## Table of band gaps for crystals that contain oxygen

The table lists band gaps for 13 crystals that contain oxygen, calculated with PBE+D3 in GPAW 26.7.0. All geometries come from a prior relaxation with LDA. Mean atomic mass needs no calculation. The formula fixes it. Whether every crystal here can actually be made is not settled by these calculations, and some are known only on paper.

| crystal | structure | mean atomic mass (u) | band gap (eV) |
|---|---|---|---|
| Ag2BiPO6 | R3 | 55.2 | 0.00 |
| MgSiO3 | R-3 | 20.1 | 6.39 |
| SiO2 | rutile | 20.0 | 5.71 |
| BaCu3O4 | Cmmm | 49.0 | 0.00 |
| ZnO | wurtzite | 40.7 | 0.84 |
| Ag2BiSbO6 | R3 | 64.2 | 0.00 |
| Ag2BiAsO6 | R3 | 59.6 | 0.00 |
| GeO2 | rutile | 34.9 | 1.89 |
| SiGeO4 | I4_1md | 27.5 | 3.34 |
| Si3GeO8 | Immm | 23.7 | 4.12 |
| SiGe3O8 | Immm | 31.2 | 2.59 |
| AlGaIn2O6 | Cm | 42.2 | 1.96 |
| MgSnO3 | R-3 | 38.2 | 2.92 |

A higher mean atomic mass tends to go with a smaller band gap in this set. Counterexample: MgSiO3, mean atomic mass 20.1 u, band gap 6.39 eV, against SiO2, mean atomic mass 20.0 u, band gap 5.71 eV. The mean atomic mass is higher for MgSiO3, the band gap larger. The 5 crystals that contain silicon have a mean band gap of 4.43 eV, the others one of 0.95 eV.